# Poisson's ratio, shear modulus and minimum optical phonon frequency of crystals of space group Imm2

Here we look at 10 crystals of space group Imm2. Their Poisson's ratio, shear modulus and minimum optical phonon frequency were calculated with PET-OMAD-S+D3(BJ) in UPET and are given in the table.

```
crystal      Poisson's ratio  shear modulus (GPa)  min. optical phonon at Γ (cm⁻¹)
ZnHg2Te3              0.3730                 13.4                            16.80
Mg5Te2Se2S            0.3878                 11.1                            31.57
Zn2CdHg2Te5           0.3600                 15.1                            10.47
AlGaInAs3             0.3013                 30.4                            49.87
In5As2P3              0.3076                 28.7                            44.33
WMo3S8                0.2381                 52.1                            38.35
Zn5Te2Se2S            0.3162                 26.7                            40.47
AlIn2SbAs2            0.3079                 25.1                            44.32
Al6GaAs6P             0.2858                 37.0                            50.72
YScInN3               0.2541                108.6                           129.21
```

Of the crystals in the table, YScInN3 has the highest minimum optical phonon frequency, at 129.21 cm⁻¹, and Zn2CdHg2Te5 has the lowest minimum optical phonon frequency, at 10.47 cm⁻¹. Crystals with a higher shear modulus mostly have a higher minimum optical phonon frequency as well.

Not every pair fits. WMo3S8 has a shear modulus of 52.1 GPa and In5As2P3 one of 28.7 GPa, so the shear modulus of WMo3S8 is higher, but the minimum optical phonon frequency of WMo3S8 is lower: 38.35 cm⁻¹, compared with 44.33 cm⁻¹ for In5As2P3. We find a further case in Zn2CdHg2Te5 and Mg5Te2Se2S. With 15.1 GPa, the shear modulus of Zn2CdHg2Te5 is higher than the 11.1 GPa of Mg5Te2Se2S, yet the minimum optical phonon frequency of Zn2CdHg2Te5, 10.47 cm⁻¹, is lower than that of Mg5Te2Se2S, 31.57 cm⁻¹. Averaged over the 4 crystals that contain indium, the minimum optical phonon frequency is 66.93 cm⁻¹. For the rest it is 31.40 cm⁻¹.